# Band gap and mean nearest-neighbour distance of crystals of space group I-4 that contain nitrogen

For 20 crystals of space group I-4 that contain nitrogen, the table gives the band gap and mean nearest-neighbour distance as calculated with PBEsol using VASP.

| crystal | band gap (eV) | mean nearest-neighbour distance (Å) |
|---|---|---|
| YGaIn2N4 | 1.0 | 2.05 |
| HfSn5N8 | 0.4 | 2.05 |
| ScGaB2N4 | 2.3 | 1.69 |
| MgIn2GeN4 | 0.9 | 1.97 |
| Zn2AlPN4 | 3.0 | 1.78 |
| TiSi5N8 | 2.7 | 1.75 |
| ZnSi2GeN4 | 0.0 | 1.86 |
| GaInSb2N4 | 0.0 | 2.08 |
| Li8PH2N | 1.4 | 1.96 |
| KLi3H8N4 | 2.2 | 1.34 |
| TlGe2AsN4 | 0.0 | 2.00 |
| TlGe2BiN4 | 0.0 | 2.04 |
| Ga4InN5 | 1.2 | 1.97 |
| Ge5SnN8 | 1.4 | 1.86 |
| ZrHf5N8 | 1.6 | 2.04 |
| Ca2TiGeN4 | 2.8 | 2.01 |
| GaInB2N4 | 2.7 | 1.71 |
| HfSi5N8 | 3.3 | 1.76 |
| HfSi4GeN8 | 2.5 | 1.77 |
| LiH2N | 3.2 | 1.29 |

As a rule, the band gap is smaller where the mean nearest-neighbour distance is larger, with some exceptions. One exception is ZrHf5N8. It has a larger mean nearest-neighbour distance than ZnSi2GeN4, 2.04 Å against 1.86 Å, but a larger band gap, 1.6 eV against 0.0 eV. A near match in mean nearest-neighbour distance (2.00 Å for TlGe2AsN4, 2.01 Å for Ca2TiGeN4) comes with a clear gap in band gap (0.0 eV against 2.8 eV).